The volume per atom and maximum atomic spin moment listed here for 16 crystals that contain bismuth are calculated values. We obtained them with PBEsol in VASP 6.6.1.

```
crystal     structure  volume per atom (Å³)  max. spin moment of an atom (μB)
TbBi        rock salt                  31.0                              5.70
K4VBiCl12        R-3m                  27.2                              0.63
BaMnBiP        I4/mmm                  26.2                              3.29
Sc2FeBiO6          Cm                  17.0                              3.83
MnCoBi           Pnma                  16.8                              3.36
BaNi2Bi2O8        R-3                  16.0                              0.63
La2TiBiO6          R3                  15.7                              0.33
LaRuBi2O6          R3                  14.8                              0.75
KCrBiO3          Imm2                  14.7                              2.65
InNi4Bi         F-43m                  14.3                              0.03
BaFePbBiO6      F-43m                  13.8                              2.42
LaScFeBiO6         R3                  12.8                              3.93
GaFeBi2O6          R3                  12.2                              3.92
FeRuBi2O6          R3                  12.1                              3.60
ScTi2BiO6      P4/mmm                  11.6                              0.15
AlFeBi2O6       Fm-3m                  10.6                              0.89
```

The maximum atomic spin moment ranges from 0.03 μB for InNi4Bi to 5.70 μB for TbBi. We see no clear connection between the maximum atomic spin moment and the volume per atom of these crystals.